## Values of ionisation energy, electron affinity and minimum direct gap in films with (11-20) faces

The following table gives calculated ionisation energy, electron affinity and minimum direct gap for 15 films with (11-20) faces. The calculations used LDA as implemented in SIESTA. The calculations start from structures that had already been relaxed with PBE.

| crystal | crystal structure | film | ionisation energy (eV) | electron affinity (eV) | minimum direct gap (eV) |
|---|---|---|---|---|---|
| Sr2H3I(11-20) | P-3m1 | 4.2 Å | 4.509 | 1.3 | 3.18 |
| CaIF(11-20) | P6_3/mmc | 11.0 Å | 5.682 | 1.9 | 3.75 |
| ScAlN2(11-20) | P3m1 | 6.7 Å | 4.517 | 2.2 | 2.36 |
| NaS(11-20) | P6_3/mmc | 6.8 Å | 4.026 | 2.9 | 1.15 |
| Si2GeSn(11-20) | R3m | 6.2 Å, H-capped | 4.828 | 3.4 | 1.41 |
| SiGe(11-20) | P3m1 | 7.9 Å, H-capped | 4.668 | 3.5 | 1.20 |
| MgCdTe2(11-20) | P3m1 | 9.3 Å | 5.784 | 3.8 | 2.01 |
| LiNbO3(11-20) | R3c | 10.4 Å | 6.894 | 3.9 | 3.00 |
| GaInBAs3(11-20) | P3m1 | 3.9 Å | 5.430 | 3.9 | 1.54 |
| Cd2SeS(11-20) | P3m1 | 4.3 Å | 6.301 | 3.9 | 2.38 |
| AlGaInP3(11-20) | P3m1 | 8.0 Å | 5.555 | 4.2 | 1.53 |
| Zn2Hg3Te3Se2(11-20) | R3m | 8.9 Å | 5.403 | 4.3 | 1.10 |
| ZnSiN2(11-20) | R3m | 4.6 Å | 5.708 | 4.7 | 1.43 |
| AlInS3(11-20) | R3c | 6.4 Å | 6.193 | 5.1 | 1.06 |
| Li2NbBiO6(11-20) | R-3 | 7.9 Å | 7.226 | 6.5 | 0.79 |

Li2NbBiO6(11-20) shows the highest ionisation energy in the table (7.226 eV), while NaS(11-20) shows the lowest ionisation energy (4.026 eV). Where the ionisation energy is higher, the electron affinity is usually larger too. MgCdTe2(11-20) has a higher ionisation energy than Zn2Hg3Te3Se2(11-20) (5.784 eV against 5.403 eV), yet its electron affinity is smaller, at 3.8 eV against 4.3 eV. Although their ionisation energy is almost equal (5.682 eV for CaIF(11-20), 5.708 eV for ZnSiN2(11-20)), the two crystals differ markedly in electron affinity, with 1.9 eV and 4.7 eV.